**Crystals of space group Pmma that contain platinum and their calculated lattice parameter b, formation energy and volume per atom**

Calculated lattice parameter b, formation energy and volume per atom for 8 crystals of space group Pmma that contain platinum are given in the table. The calculations used MACE-MPA-0 as implemented in MACE. The mean atomic mass requires no calculation beyond the formula itself.

```
crystal,mean atomic mass (u),b (Å),formation energy (eV/atom),volume per atom (Å³)
ZrPtGe2,108,3.858,-0.615,17.73
ZrPtSi2,86,3.715,-0.689,16.53
TiPt,121,2.778,-0.935,15.64
PdPt3SiGe,132,3.872,-0.417,15.26
PtMo,146,2.722,-0.333,15.20
Fe2NiCuPt4,127,3.631,-0.197,13.87
CoPt,127,2.691,-0.078,13.47
Fe3Ni2Pt,80,3.677,-0.109,12.35
```

On the whole, the formation energy runs against the volume per atom: where the volume per atom is larger, the formation energy is usually lower. An exception is ZrPtGe2: its volume per atom (17.73 Å³) is larger than that of TiPt (15.64 Å³), yet its formation energy (-0.615 eV/atom) is higher than that of TiPt (-0.935 eV/atom). At the upper end of the volume per atom values is ZrPtGe2 with 17.73 Å³. At the lower end is Fe3Ni2Pt with 12.35 Å³.